Computed change in volume per atom and density of states near the Fermi level of indium-doped crystals

We report the change in volume per atom and density of states near the Fermi level of 8 indium-doped crystals. All values were obtained from r2SCAN+rVV10 calculations performed with the unnamed plane-wave code.

```
crystal	crystal structure	defect	change in volume (%)	DOS within 0.4 eV of the Fermi level (states/eV per atom)
CaNiGe	P4/nmm	In-doped, cell of 24 atoms	2.562	0.6
MoP	WC type	In-doped, cell of 36 atoms	2.058	0.4
LuRu2Si2	I4/mmm	In-doped, cell of 25 atoms	2.771	0.4
SnO	P4/nmm	In-doped, cell of 32 atoms	-1.541	0.1
V2AuPdS4	P-3m1	In-doped, cell of 32 atoms	6.719	0.3
MnAlGe	P4/nmm	In-doped, cell of 24 atoms	1.961	0.4
LaNi2SiSn	I4mm	In-doped, cell of 25 atoms	2.566	0.6
TiAg	P4/nmm	In-doped, cell of 32 atoms	0.783	0.5
```

The density of states near the Fermi level and the change in volume per atom do not appear to be correlated in any systematic way for these crystals.